Films that contain germanium: electron affinity and minimum direct gap

This table holds electron affinity and minimum direct gap for 15 films that contain germanium, all calculated in GPAW at the LDA level. These calculations start from structures relaxed with PBE.

```
crystal               crystal structure                     film  electron affinity (eV)  minimum direct gap (eV)
MgGeO3(0001)                        R-3                    4.6 Å                   2.216                      3.4
SiGeO4(100)                     P-42_1m                    6.5 Å                   5.805                      2.8
Ge2N2O(010)                      Cmc2_1                   11.7 Å                   5.260                      1.7
SiGe(110)                   zinc blende          5.9 Å, H-capped                   3.198                      1.6
GeSnO4(110)                      I4_1md                    9.4 Å                   6.863                      1.4
SiGe4Sn(11-20)                     P3m1          8.3 Å, H-capped                   3.684                      1.1
Ge3TeSeS(010)                        Cm                    6.0 Å                   4.333                      1.0
ZnGeP2(110)                       I-42d                    7.8 Å                   4.877                      1.0
Si2GeN4(010)                     P2_1/m                    7.5 Å                   5.215                      0.9
Si3GeSn2C4(11-20)                  P3m1                    3.4 Å                   3.995                      0.8
Sr3Cd3Ge3Te8Se4(100)                  –  13 Å, Se at the surface                   4.930                      0.7
Ge2Sn2Te3Se(010)                     Cm                   10.8 Å                   4.377                      0.7
SrCdGeTe4(100)                        –  13 Å, Te at the surface                   5.000                      0.6
SiGe2Pb(100)                     Pmn2_1                    4.2 Å                   4.088                      0.4
GeSn(110)                   zinc blende         11.0 Å, H-capped                   4.407                      0.2
```

Within these crystals, electron affinity says little about minimum direct gap. Mean minimum direct gap: 2.3 eV for the 4 crystals that contain oxygen, 0.8 eV for the rest. Minimum direct gap is largest for MgGeO3(0001), at 3.4 eV, and smallest for GeSn(110), at 0.2 eV.